## Computed gap between filled and empty levels, substitution energy and change in volume per atom for a set of point defects in crystals that contain vanadium

For 10 point defects in crystals that contain vanadium, the table reports the gap between filled and empty levels, substitution energy and change in volume per atom. All entries come from HSE06 calculations that we run in the unnamed plane-wave code.

```
crystal   crystal structure                      defect  gap between filled and empty levels (eV)  substitution energy (eV)  change in volume (%)
ScV2AgO7                 C2  Nb-doped, cell of 33 atoms                                       3.6                      -0.7                  1.62
LaVO4                P2_1/c  Nb-doped, cell of 24 atoms                                       5.3                      -0.1                  1.73
Ta2VO6             P4_2/mnm   F-doped, cell of 36 atoms                                       0.9                       0.8                  0.42
Sr3V2O8                R-3m   S-doped, cell of 52 atoms                                       4.5                       3.0                  2.98
CaV2O5                 Pmmn   S-doped, cell of 32 atoms                                       2.7                       3.2                  3.11
CaV2O6                 C2/m  Se-doped, cell of 54 atoms                                       2.9                       3.3                  0.45
MgVO3                  Cmcm   S-doped, cell of 40 atoms                                       3.3                       3.6                  2.04
ScVO4              I4_1/amd   S-doped, cell of 36 atoms                                       3.2                       4.1                  3.59
BiVO4              I4_1/amd   P-doped, cell of 36 atoms                                       1.9                       5.5                  8.91
LuVO4              I4_1/amd   P-doped, cell of 36 atoms                                       1.5                       7.0                  3.49
```

The change in volume per atom and the substitution energy follow a common trend: where the change in volume per atom is larger, the substitution energy is usually higher too. One exception is Nb-doped ScV2AgO7: its change in volume per atom is larger than that of F-doped Ta2VO6 (1.62 % against 0.42 %), yet its substitution energy is lower (-0.7 eV against 0.8 eV). We consider only neutral defects, and their energies use the pure elements as reference for added or removed atoms.